# Table of lattice parameter c, density and Poisson's ratio for crystals with the wurtzite structure

We calculated the lattice parameter c, density and Poisson's ratio of 9 crystals with the wurtzite structure with PBE, using GPAW, and collected the results in the table below.

```
crystal  c (Å)  density (g/cm³)  Poisson's ratio
HfS       8.17            8.377             0.41
InSb      7.67            5.443             0.28
AlSb      7.22            4.110             0.26
GaSb      7.21            5.307             0.24
CuI       7.09            5.545             0.33
CdS       6.82            4.627             0.35
CuBr      6.67            5.020             0.38
SiGe      6.53            3.789             0.21
WN        6.44           13.861             0.39
```

The Poisson's ratio and the density mostly move together here. A crystal with a higher Poisson's ratio usually also has a higher density. The trend does not hold for CdS and InSb. The Poisson's ratio is 0.35 for CdS and 0.28 for InSb, while the density is 4.627 g/cm³ for CdS, which is lower than the 5.443 g/cm³ of InSb. The 3 crystals that contain antimony have a mean Poisson's ratio of 0.26, compared with 0.34 for the others.